Computed cohesive energies of crystals of two elements

Using the unnamed code and r2SCAN+D4, we determined the cohesive energies of 8 crystals of two elements. The table summarizes these results. The mean atomic mass in the table was obtained directly from the formula and not from the calculations.

| crystal | mean atomic mass (u) | cohesive energy (eV/atom) |
|---|---|---|
| Na2Te (antifluorite) | 58 | 2.64 |
| CsCl (CsCl type) | 84 | 3.29 |
| TeO2 (P2_12_12_1) | 53 | 3.80 |
| Li2O (antifluorite) | 10 | 4.01 |
| CoAl (CsCl type) | 43 | 4.84 |
| SiF4 (I-43m) | 21 | 5.06 |
| BeF2 (P3_121) | 16 | 5.39 |
| SrF2 (fluorite) | 42 | 5.47 |

Among these crystals, the cohesive energy was highest for SrF2, with 5.47 eV/atom, and lowest for Na2Te, with 2.64 eV/atom. The data showed a general tendency for the cohesive energy to be lower where the mean atomic mass was higher.

Against this tendency, the mean atomic mass of SrF2 (42 u) exceeded that of Li2O (10 u), while the cohesive energy of SrF2, at 5.47 eV/atom, was higher than that of Li2O, at 4.01 eV/atom. Averaged over the 3 crystals that contain fluorine, the cohesive energy was 5.31 eV/atom. The remaining crystals averaged 3.72 eV/atom.